**Elastic constant C44, mean nearest-neighbour distance and bulk modulus for crystals of space group R3m: calculated values**

Below, the elastic constant C44, mean nearest-neighbour distance and bulk modulus are listed for 16 crystals of space group R3m. These values were obtained from calculations with MACE-MPA-0+D3(BJ) in MACE 0.3.16.

| crystal | C44 (GPa) | mean nearest-neighbour distance (Å) | bulk modulus (GPa) |
|---|---|---|---|
| MgGeN2 | 47.6 | 1.89 | 130.6 |
| Ga2TeSe | 12.8 | 2.50 | 32.1 |
| CdHgSeS | 8.9 | 2.59 | 49.8 |
| Zn3Be2Se2S3 | 29.1 | 2.26 | 78.7 |
| ScBiTe2S | 20.7 | 2.84 | 36.2 |
| ScAgPt3O8 | 15.3 | 2.06 | 145.0 |
| YSc3InN5 | 116.0 | 2.28 | 187.1 |
| Al2SeS | 13.0 | 2.38 | 36.5 |
| Cd2PbI6 | 6.3 | 3.08 | 14.6 |
| Al3In2As3P2 | 25.1 | 2.45 | 77.2 |
| AlInCdO4 | 24.2 | 2.00 | 150.8 |
| Ga2In2Bi3As | 13.0 | 2.71 | 48.6 |
| Al4SbAsP2 | 31.8 | 2.40 | 86.5 |
| In2SeS | 9.4 | 2.60 | 26.8 |
| Zn2Ga2CdO6 | 25.6 | 2.00 | 146.4 |
| In5As3P2 | 19.8 | 2.60 | 63.5 |

A tendency can be seen for the bulk modulus to be higher where the elastic constant C44 is higher. This does not hold for Al3In2As3P2 and ScAgPt3O8. The elastic constant C44 of Al3In2As3P2 is higher (25.1 GPa against 15.3 GPa), but its bulk modulus is lower, at 77.2 GPa against 145.0 GPa. Another case of this kind is given by Al4SbAsP2 and AlInCdO4. The elastic constant C44 of Al4SbAsP2 is higher, at 31.8 GPa against 24.2 GPa, but the bulk modulus of Al4SbAsP2 is lower, with 86.5 GPa compared with 150.8 GPa for AlInCdO4. Al3In2As3P2 and Zn2Ga2CdO6 have nearly the same elastic constant C44 (25.1 GPa and 25.6 GPa), but clearly different bulk moduli: 77.2 GPa and 146.4 GPa.